Overview of volume per atom and formation energy in crystals that contain bismuth

The table lists the volume per atom and formation energy of 17 crystals that contain bismuth, calculated with PET-MAD-S 1.6+D3(BJ) in UPET. The column for mean atomic mass is derived from the formula of each crystal and involves no calculation.

```
crystal            mean atomic mass (u)  volume per atom (Å³)  formation energy (eV/atom)
NaBiF4 (R-3m)                      51.3                  14.7                     −2.7432
Li2YBiS4 (C2/m)                    55.0                  20.4                     −1.5944
CaBiS2F (P4/nmm)                   66.4                  21.2                     −2.0581
NaBiS2 (Fdd2)                      74.0                  23.1                     −0.9640
Bi2Sb2Se3S3 (Pm)                   99.5                  26.4                     −0.3847
In2Bi2Te3S3 (Pm)                  112.7                  28.6                     −0.4713
ZnBi2Se4 (R-3m)                   114.2                  25.5                     −0.4759
BiSb3Te4S2 (Cm)                   114.9                  30.4                     −0.2238
Bi3SbTe3S3 (Pm)                   122.8                  29.7                     −0.3570
In2BiSbTe6 (Cm)                   132.6                  32.1                     −0.3193
Bi6Te3Se4S2 (Cm)                  134.4                  30.1                     −0.3668
Bi6Te3Se4S2 (P-1)                 134.4                  30.1                     −0.3664
BiSbTe3 (R3m)                     142.7                  33.9                     −0.2197
BiI3 (R-3)                        147.4                  42.3                     −0.8000
Bi5SbTe9 (Cm)                     154.3                  34.7                     −0.2678
BiTeI (P3m1)                      154.5                  37.9                     −0.5526
Bi2IBr (Cm)                       156.2                  38.3                     −0.5936
```

Across the table, BiI3 is at the top end of the volume per atom range with 42.3 Å³, and NaBiF4 is at the bottom end with 14.7 Å³. Crystals with a higher mean atomic mass tend to have a larger volume per atom as well, though not without exception. Compare BiTeI and BiI3: the mean atomic mass is 154.5 u for BiTeI and 147.4 u for BiI3, so BiTeI has the higher mean atomic mass. Its volume per atom is nevertheless smaller, at 37.9 Å³ against 42.3 Å³. Averaged over the 3 crystals that contain iodine, the volume per atom is 39.5 Å³. For the rest of the table the mean is 27.2 Å³.